Using UPET and PET-MAD-S 1.6, I worked out the mean nearest-neighbour distance and surface energy of 6 films that contain indium. The results are gathered in the table.

```
crystal             crystal structure    film  mean nearest-neighbour distance (Å)  surface energy (J/m²)
InCuO2(11-20)                P6_3/mmc   6.7 Å                                1.893                    1.0
InAuSn(11-20)                    R-3m   4.7 Å                                2.808                    0.6
Al2Ga2InSb5(11-20)                R3m   6.6 Å                                2.664                    0.6
InAg(11-20)                   WC type  11.1 Å                                2.848                    0.5
Ga2InP3(110)                   Cmc2_1  11.6 Å                                2.372                    0.7
In2Au(111)               antifluorite   3.9 Å                                2.789                    0.6
```

If I sort the table by surface energy, InCuO2(11-20) comes out on top at 1.0 J/m² and InAg(11-20) at the bottom at 0.5 J/m². Crystals with a larger mean nearest-neighbour distance mostly turn out to have a lower surface energy.